**Calculated bulk modulus, Debye temperature and density for crystals that contain gallium**

The values of bulk modulus, Debye temperature and density shown here for 14 crystals that contain gallium come from MACE-MPA-0 calculations carried out in MACE.

```
crystal,structure,bulk modulus (GPa),elastic Debye temperature (K),density (g/cm³)
Ta3NbGa4O16,C2,182,483.7,7.350
GaAlN2,P3m1,169,704.9,4.622
AlGa4In3O12,P-3m1,165,492.9,6.075
Al2Ga3InN6,Cm,163,617.0,5.335
ScGa4In3O12,C2/m,162,500.1,6.028
ScGaCu2O4,P-6m2,131,431.4,5.122
LiGaNi3Cu3,Amm2,120,355.5,7.851
GaInAu2O4,C2/m,112,279.6,9.493
Ga6CoIr,Pmn2_1,106,320.8,8.269
GaB5Sb3As3,Cm,102,346.6,5.641
Ga10SbAsP8,Pm,74,352.6,4.323
Ga3In2P5,R3m,72,335.5,4.246
GaIn2AsP2,I-4m2,64,276.4,4.721
Ga7InAs8,Pm,60,271.7,5.098
```

Crystals with a higher bulk modulus mostly show a higher Debye temperature as well, with some exceptions. One exception is Ta3NbGa4O16 against Al2Ga3InN6: Ta3NbGa4O16 has the higher bulk modulus (182 GPa against 163 GPa), yet its Debye temperature is lower, at 483.7 K compared with 617.0 K.

In this set, Ga7InAs8 has the lowest Debye temperature, at 271.7 K, and GaAlN2 the highest Debye temperature, at 704.9 K. Averaged over the 3 entries that contain aluminium, the Debye temperature comes to 604.9 K, against 359.4 K for the remaining crystals.